# The minimum direct gaps of crystals that contain zirconium from calculation

Gathered in the table are 14 crystals that contain zirconium, together with their minimum direct gaps as calculated with FLEUR using WC. The crystal structures used here had previously been relaxed with PBEsol. Unlike the other entries, the mean atomic mass is taken from the formula rather than from the calculations.

| crystal | mean atomic mass (u) | minimum direct gap (eV) |
|---|---|---|
| Zr3HfO8 (R-3m) | 48 | 3.69 |
| La2Zr2O7 (Fd-3m) | 52 | 3.87 |
| ZrO2 (rutile) | 41 | 3.63 |
| ZrO2 (Pca2_1) | 41 | 3.97 |
| ZrHf3O8 (P-42m) | 63 | 4.45 |
| BaZr2PbO6 (Pmm2) | 62 | 3.53 |
| PbZrO3 (Amm2) | 69 | 2.83 |
| SrZrO3 (P4mm) | 45 | 3.66 |
| ZrO2 (fluorite) | 41 | 3.79 |
| KCaZrBiO6 (F-43m) | 48 | 1.68 |
| ZrHfO4 (Pmmn) | 56 | 4.19 |
| ZrGeO4 (P-42_1m) | 38 | 2.52 |
| ZrO2 (I4_1/amd) | 41 | 4.13 |
| ZrO2 (P4_2/nmc) | 41 | 4.15 |

Within this table, the minimum direct gap and the mean atomic mass show no clear relation to each other. Those 3 crystals in the table that contain hafnium show a mean minimum direct gap of 4.11 eV, the rest one of 3.43 eV. The minimum direct gap spans the range from 1.68 eV for KCaZrBiO6 to 4.45 eV for ZrHf3O8. Although the minimum direct gaps of ZrHfO4 (4.19 eV) and ZrO2 (P4_2/nmc) (4.15 eV) are almost equal, their mean atomic masses differ markedly, at 56 u and 41 u.